### Summary: shear modulus and density of crystals of four elements

I calculated the shear modulus and density of 12 crystals of four elements with PET-MAD-S 1.6, using UPET, and the values are collected below.

```json
[
  {"crystal": "Th3AlGa2Rh3", "structure": "Amm2", "shear modulus (GPa)": 39.02, "density (g/cm³)": 10.592},
  {"crystal": "TiNb5W2C4", "structure": "Pm", "shear modulus (GPa)": 108.62, "density (g/cm³)": 9.530},
  {"crystal": "MgZn3Hg2Se6", "structure": "Cc", "shear modulus (GPa)": 20.88, "density (g/cm³)": 5.959},
  {"crystal": "Si2GeSnO8", "structure": "C2/m", "shear modulus (GPa)": 157.33, "density (g/cm³)": 5.660},
  {"crystal": "Ga5InSb4As2", "structure": "P3m1", "shear modulus (GPa)": 30.68, "density (g/cm³)": 5.474},
  {"crystal": "GaIn3Sb3P", "structure": "R3m", "shear modulus (GPa)": 23.53, "density (g/cm³)": 5.442},
  {"crystal": "K2BiSbTe4", "structure": "C2/m", "shear modulus (GPa)": 13.73, "density (g/cm³)": 5.202},
  {"crystal": "Mg2Pb2As3P", "structure": "R3m", "shear modulus (GPa)": 19.72, "density (g/cm³)": 5.198},
  {"crystal": "Si5GePbC5", "structure": "Cm", "shear modulus (GPa)": 105.81, "density (g/cm³)": 5.093},
  {"crystal": "Al3GaSb3P", "structure": "Amm2", "shear modulus (GPa)": 30.63, "density (g/cm³)": 4.224},
  {"crystal": "Y2PICl2", "structure": "Pmmm", "shear modulus (GPa)": 29.47, "density (g/cm³)": 3.834},
  {"crystal": "K2MgZnF6", "structure": "Fm-3m", "shear modulus (GPa)": 45.47, "density (g/cm³)": 3.634}
]
```

In this table I see no clear relation between the density and the shear modulus. At the top of the range in density is Th3AlGa2Rh3 with 10.592 g/cm³, at the bottom K2MgZnF6 with 3.634 g/cm³.